## Comparing formation energy and lattice parameter a across crystals of space group R32 that contain carbon

To get a feel for how such data can be read, we start from a table of 9 crystals of space group R32 that contain carbon. Their formation energy and lattice parameter a were calculated with PBEsol in VASP 6.6.1. The mean atomic mass is listed only for comparison, since it can be found from the formula without any calculation.

```
crystal     formation energy (eV/atom)  mean atomic mass (u)  a (Å)
TaNb2C3                          -0.22                  67.1  5.240
Nb3P2C                           -0.62                  58.8  5.608
BaCO3                            -2.28                  39.5  5.375
W3P2C                            -0.21                 104.2  5.427
Ta3C2N                           -0.64                  96.8  5.183
Ta3CN2                           -1.02                  97.1  5.124
Zr3Hf3C2N2                       -1.17                  86.1  5.612
Ta3P2C                           -0.57                 102.8  5.591
Hf3CN                            -1.19                 112.3  5.569
```

It is worth checking whether the formation energy and the lattice parameter a are related, but in this table there is no clear connection between them. Of all the crystals listed, Zr3Hf3C2N2 has the largest lattice parameter a (5.612 Å) and Ta3CN2 the smallest (5.124 Å).